## Calculated band gaps: crystals of space group Pnma

Here 10 crystals of space group Pnma are listed with band gaps. These values were calculated in FLEUR with PBEsol. The crystal structures had been relaxed beforehand with r2SCAN. Unlike the other columns, the mean atomic mass follows directly from the formula.

```
crystal	mean atomic mass (u)	band gap (eV)
BaCl2	69	4.90
MoP	63	0.00
PbZrO3	69	2.63
TiSi	38	0.00
SrSnO3	51	1.91
HfNiGe	103	0.00
IrGe	132	0.00
CoWP	91	0.00
CaCo2O4	32	0.39
HfO2	70	3.34
```

Across this table, knowing the band gap of a crystal says little about its mean atomic mass.